Calculated values of effective hole mass, formation energy and effective electron mass for 6 crystals of space group P-1 that contain oxygen follow. Method: PBEsol. Program: GPAW 26.7.0. The column of mean atomic mass comes from the chemical formula alone. Caveat: makeability is not tested here, and some of these crystals exist only on paper.

| crystal | hole mass (mₑ) | formation energy (eV/atom) | mean atomic mass (u) | electron mass (mₑ) |
|---|---|---|---|---|
| Zr2HfSnO8 | 1.832 | −3.0381 | 50.64 | 0.55 |
| ZrHfSn2O8 | 1.709 | −2.5963 | 52.93 | 0.40 |
| Ca2MgAs2H4O10 | 3.196 | −1.9069 | 22.02 | 0.46 |
| SiGeSn2O8 | 1.434 | −1.9442 | 38.84 | 0.24 |
| HfTiSn2O8 | 1.765 | −2.4882 | 49.31 | 0.98 |
| MnCuO2 | 1.562 | −1.1545 | 37.62 | 0.94 |

In most cases, the formation energy is lower where the mean atomic mass is higher. One case against the trend: for ZrHfSn2O8 the mean atomic mass is 52.93 u and the formation energy is −2.5963 eV/atom, for Zr2HfSnO8 the mean atomic mass is 50.64 u and the formation energy is −3.0381 eV/atom. The higher mean atomic mass here comes with the higher formation energy. MnCuO2 has the highest formation energy in the table (−1.1545 eV/atom), and Zr2HfSnO8 has the lowest formation energy (−3.0381 eV/atom). Of the listed crystals, 3 contain hafnium. Their mean formation energy is −2.7075 eV/atom, against −1.6685 eV/atom for the remainder.